Here we collect 8 films that contain silicon together with their ionisation energy, minimum direct gap and electron affinity. Every value was calculated with PW91, using VASP. The atomic positions and cell shapes come from an earlier relaxation with PBEsol.

| crystal | crystal structure | film | ionisation energy (eV) | minimum direct gap (eV) | electron affinity (eV) |
|---|---|---|---|---|---|
| HfSiO4(110) | I4_1/amd | 4.6 Å | 7.91 | 4.055 | 3.853 |
| SiO2(001) | P4_12_12 | 5.3 Å | 7.84 | 3.394 | 4.466 |
| Si3N4(0001) | P6_3/m | 5.8 Å | 6.23 | 2.317 | 3.917 |
| SiGeSn2(11-20) | R3m | 4.2 Å, H-capped | 5.03 | 1.835 | 3.345 |
| SiGe(110) | zinc blende | 5.9 Å, H-capped | 4.78 | 1.546 | 3.229 |
| ZrSiO4(110) | F-43m | 11.7 Å | 5.58 | 1.049 | 4.533 |
| Si3C(100) | Pmn2_1 | 10.0 Å | 4.89 | 0.760 | 4.411 |
| Si3GeC2(110) | C222_1 | 9.1 Å | 4.70 | 0.728 | 4.255 |

Crystals with a higher ionisation energy mostly have a larger minimum direct gap as well. One exception: ZrSiO4(110) has a higher ionisation energy than SiGeSn2(11-20) (5.58 eV against 5.03 eV), while its minimum direct gap is smaller (1.049 eV against 1.835 eV). The minimum direct gap ranges from 0.728 eV for Si3GeC2(110) up to 4.055 eV for HfSiO4(110).